# Mean nearest-neighbour distance and formation energy of crystals that contain aluminium

We calculated mean nearest-neighbour distance and formation energy for 13 crystals that contain aluminium with MACE-MPA-0, using MACE. The table gives the results. The mean atomic mass is derived from the formula rather than computed.

| crystal | mean atomic mass (u) | mean nearest-neighbour distance (Å) | formation energy (eV/atom) |
|---|---|---|---|
| AlGaBi2 (Cm) | 128.7 | 2.7693 | 0.038 |
| Lu3AlN (Pm-3m) | 113.2 | 2.5128 | -0.994 |
| Al4CoPtRu2 (Cmmm) | 70.5 | 2.5610 | -0.767 |
| AlGa5As2P4 (Cm) | 54.1 | 2.3911 | -0.434 |
| BaAl2Si2 (Pnma) | 49.5 | 2.6866 | -0.301 |
| Al4CuRh (C2/m) | 45.7 | 2.6273 | -0.420 |
| AlCoNi4Si4 (Cmmm) | 43.3 | 2.3886 | -0.401 |
| RbKAl2Ge2O8 (P3) | 32.3 | 1.9469 | -2.424 |
| LaAl2BO6 (R32) | 30.0 | 1.7157 | -2.731 |
| ZnAl4CdO8 (F-43m) | 29.6 | 1.9527 | -2.665 |
| ScAl2GaO6 (R3) | 26.5 | 1.9144 | -2.969 |
| Al6C3N2 (R-3m) | 20.5 | 1.9165 | -0.542 |
| Al2O3 (Pnnm) | 20.4 | 1.7383 | -3.101 |

The formation energy ranges from -3.101 eV/atom for Al2O3 to 0.038 eV/atom for AlGaBi2. Crystals with a larger mean nearest-neighbour distance mostly have a higher formation energy. An exception: the mean nearest-neighbour distance of Al4CoPtRu2 is larger than that of AlCoNi4Si4 (2.5610 Å against 2.3886 Å), whereas its formation energy is lower (-0.767 eV/atom against -0.401 eV/atom). The mean formation energy is -2.778 eV/atom for the 5 crystals that contain oxygen and -0.478 eV/atom for the remainder. RbKAl2Ge2O8 and Al6C3N2 match closely in mean nearest-neighbour distance, at 1.9469 Å and 1.9165 Å, while their formation energy values, -2.424 eV/atom and -0.542 eV/atom, are clearly apart.